# Crystals of space group R3m that contain selenium: band gap, formation energy and lattice parameter a

We calculated the band gap, formation energy and lattice parameter a of 14 crystals of space group R3m that contain selenium. The method was vdW-DF-C09. The calculations ran in SIESTA.

\begin{tabular}{lrrr}
\hline
crystal & band gap (eV) & formation energy (eV/atom) & a (Å) \\
\hline
GaSe & 0.713 & -0.59 & 3.783 \\
GaSbTe2Se & 0.000 & -0.24 & 4.079 \\
CoPdSeO & 0.000 & -0.37 & 3.103 \\
AlInTeSe2 & 0.000 & -0.54 & 3.876 \\
LiSbSeO & 1.341 & -1.04 & 3.681 \\
ScSbTe2Se & 0.165 & -0.82 & 4.091 \\
SbAsTe2Se & 0.244 & -0.14 & 4.121 \\
Cu5SeS4 & 0.000 & -0.17 & 3.643 \\
SnPb4TeSe4 & 0.328 & -0.55 & 4.382 \\
CoPtSeO & 0.000 & -0.33 & 3.078 \\
Ga2TeSe & 0.284 & -0.43 & 3.958 \\
In2TeSe & 0.000 & -0.38 & 4.195 \\
InGeSbSe4 & 0.000 & -0.21 & 3.888 \\
GeSbAsSe4 & 0.000 & -0.08 & 3.965 \\
\hline
\end{tabular}

The lattice parameter a ranges from 3.078 Å for CoPtSeO to 4.382 Å for SnPb4TeSe4. The lattice parameter a does not tell us much about the band gap here. Split the table into two groups. The 3 crystals that contain oxygen have a mean lattice parameter a of 3.287 Å. The rest have a mean of 3.998 Å.